**Point defects in crystals that contain nitrogen: maximum gap near the Fermi level and maximum atomic spin moment**

Below you'll find the maximum gap near the Fermi level and maximum atomic spin moment of 10 point defects in crystals that contain nitrogen. Everything was calculated in CP2K 2026.2 at the LDA level. The atomic positions and cells were relaxed with r2SCAN first.

```
crystal,crystal structure,defect,max. gap near the Fermi level (eV),max. spin moment of an atom (μB)
ZnN2O6,Pa-3,"Zn vacancy, cell of 35 atoms",3.16,0.1
AlN,wurtzite,"Mg-doped, cell of 36 atoms",4.09,0.2
Al2GaN3,P-3m1,"N interstitial, cell of 25 atoms",2.26,0.3
GaAlN2,Cm,"Al interstitial, cell of 37 atoms",1.33,0.4
Al3InN4,Pm,6.25% C,1.42,0.5
ScAl2N3,Cm,"F interstitial, cell of 37 atoms",2.94,0.5
AlGa2In3N6,Cm,"Ga vacancy (site 2 of 2), cell of 35 atoms",0.38,0.7
InAlN2,P3m1,"In vacancy, cell of 35 atoms",0.62,0.8
NaNO2,Imm2,"O vacancy, cell of 31 atoms",1.65,1.4
Ge3N4,P6_3/m,4.17% Ni,1.05,1.7
```

- Maximum atomic spin moment and maximum gap near the Fermi level mostly pull in opposite directions in this table.
- The O vacancy in NaNO2 and the Al interstitial in GaAlN2 don't follow the trend. The maximum atomic spin moment of the O vacancy in NaNO2 is 1.4 μB, that of the Al interstitial in GaAlN2 0.4 μB, yet the O vacancy in NaNO2 has the larger maximum gap near the Fermi level: 1.65 eV against 1.33 eV.
- The largest maximum atomic spin moment in the table belongs to Ge3N4 with 4.17% Ni, at 1.7 μB, and the smallest to the Zn vacancy in ZnN2O6, at 0.1 μB.
- Averaged over the 7 crystals that contain aluminium, maximum atomic spin moment comes to 0.5 μB. For all the others it's 1.1 μB.